**The volume per atom and Poisson's ratio of crystals of three elements**

Calculations with SevenNet-0 in SevenNet give the volume per atom and Poisson's ratio of the 12 crystals of three elements collected in the table.

```
crystal                    volume per atom (Å³)  Poisson's ratio
Ca3SnSe (Pm-3m)                          31.857           0.2931
In2SbP (R3m)                             31.383           0.3602
Ga2AsP (R3m)                             22.193           0.3104
ZrHfAl6 (Cmcm)                           17.332           0.3706
Sc3C2Br (P-3m1)                          15.673           0.2942
Mn3ZnGe2 (P6/mmm)                        14.914           0.2983
K2ZnH4 (I4/mmm)                          14.561           0.2588
ThSn2O6 (P-31m)                          14.294           0.3303
Ni2IrSi6 (P-3m1)                         14.099           0.4736
Co3Ni3Pd (R3m)                           11.763           0.3699
Sc4InN5 (Immm)                           11.757           0.2803
SrGeO3 (cubic perovskite)                11.494           0.2254
```

- Knowing the volume per atom of a crystal in this table tells us little about its Poisson's ratio.
- With a volume per atom of 14.294 Å³, ThSn2O6 is very close to Ni2IrSi6, at 14.099 Å³. The Poisson's ratio is another matter: 0.3303 for ThSn2O6, 0.4736 for Ni2IrSi6.
- Of all the crystals listed, Ca3SnSe has the largest volume per atom (31.857 Å³) and SrGeO3 the smallest (11.494 Å³).